Point defects in crystals that contain tantalum: calculated change in volume per atom, maximum gap near the Fermi level and distance to the site's neighbours

Listed below are the change in volume per atom, maximum gap near the Fermi level and distance to the site's neighbours of 11 point defects in crystals that contain tantalum, as calculated using PBEsol and the unnamed code.

| crystal | crystal structure | defect | change in volume (%) | max. gap near the Fermi level (eV) | mean distance to neighbours (Å) |
|---|---|---|---|---|---|
| TaAlO4 | Pbcn | Nb-doped, cell of 48 atoms | 0.004 | 3.2 | 2.00 |
| MgTiTa2O8 | P2 | Nb-doped, cell of 24 atoms | -0.055 | 2.7 | 1.99 |
| Ba3SrTa2O9 | P6_3/m | N-doped, cell of 30 atoms | 0.329 | 2.7 | 2.15 |
| LaTaO4 | Cmc2_1 | 6.25% Se | 4.807 | 2.3 | 2.54 |
| MgTaNbO6 | P-42_1m | W-doped, cell of 36 atoms | -0.111 | 2.2 | 1.94 |
| KTaO3 | cubic perovskite | F-doped, cell of 35 atoms | 0.731 | 2.2 | 2.20 |
| Ca2Ta2O7 | Fd-3m | S-doped, cell of 44 atoms | 2.614 | 1.9 | 2.34 |
| MgTa2O6 | Pmn2_1 | N-doped, cell of 36 atoms | 0.637 | 1.9 | 2.00 |
| ScTaPb2O6 | Amm2 | Cu-doped, cell of 40 atoms | -2.263 | 1.7 | 2.01 |
| Ta2O5 | Pmmn | 25% Lu | 2.889 | 1.7 | 2.16 |
| Ta2NiO6 | P4_2/mnm | Ga-doped, cell of 36 atoms | 0.062 | 0.7 | 2.01 |

The distance to the site's neighbours and the maximum gap near the Fermi level appear to be unrelated in this table. The distance to the site's neighbours of N-doped Ba3SrTa2O9 (2.15 Å) is close to that of Ta2O5 with 25% Lu (2.16 Å), whereas the maximum gap near the Fermi level is clearly different, 2.7 eV against 1.7 eV. The maximum gap near the Fermi level is largest for Nb-doped TaAlO4 (3.2 eV) and smallest for Ga-doped Ta2NiO6 (0.7 eV).